**A comparison of crystals that contain aluminium by degree of spin polarisation near the Fermi level and density of states near the Fermi level**

I used VASP 6.6.1 with LAK to calculate the degree of spin polarisation near the Fermi level and density of states near the Fermi level for 9 crystals that contain aluminium. The table gives the values I obtained. All structures were taken from an earlier relaxation with PBEsol. I added the mean atomic mass for comparison. It is taken from the formula and is not an output of the calculations.

| crystal | structure | mean atomic mass (u) | degree of spin polarisation (%) | DOS within 0.2 eV of the Fermi level (states/eV per atom) |
|---|---|---|---|---|
| VAlS3 | R32 | 35 | 100.00 | 0.3 |
| AlRuBi2O6 | R-3 | 64 | 99.99 | 0.4 |
| AlFeSb2O6 | C2/m | 42 | 57.85 | 0.3 |
| AlCoNiCu | P4mm | 52 | 48.99 | 0.6 |
| Al3Co2 | R-3m | 40 | 34.70 | 0.5 |
| Al2CoNi | Pm | 43 | 34.54 | 0.5 |
| Al2Co2Cu | R3m | 47 | 33.61 | 0.5 |
| Cr4AlPbC2 | P-6m2 | 58 | 26.42 | 0.3 |
| Sc2AlFeO6 | C2/m | 27 | 9.69 | 0.1 |

The degree of spin polarisation near the Fermi level ranges from 9.69 % for Sc2AlFeO6 to 100.00 % for VAlS3. I also checked whether the degree of spin polarisation near the Fermi level depends on the density of states near the Fermi level, but the values in the table show no clear link. These results do not show that each crystal can be made. Some of them exist only on paper.